### Table of lattice parameter a, formation energy and density: crystals of space group P3m1

Logged here are 6 crystals of space group P3m1 with their lattice parameter a, formation energy and density, computed at the vdW-DF2 level using SIESTA 5.4.2. A caution: some of these crystals exist only on paper, and calculations like these cannot show whether they can be made.

| crystal | a (Å) | formation energy (eV/atom) | density (g/cm³) |
|---|---|---|---|
| Zn3HgSe2S2 | 4.0983 | -0.78 | 5.174 |
| Zn3CdSe2S2 | 4.0914 | -0.90 | 4.462 |
| HfTi2CN2 | 3.1780 | -1.60 | 7.728 |
| GaSbN2 | 3.3782 | 0.17 | 5.052 |
| MgZn3Se2S2 | 4.0626 | -1.13 | 3.848 |
| GaAlN2 | 3.2311 | -1.17 | 4.352 |

Taken across the table, the crystals with the larger lattice parameter a mostly show the higher formation energy too. It does not hold for Zn3CdSe2S2 against GaSbN2: lattice parameter a 4.0914 Å against 3.3782 Å, but formation energy -0.90 eV/atom against 0.17 eV/atom, so the formation energy of Zn3CdSe2S2 is lower.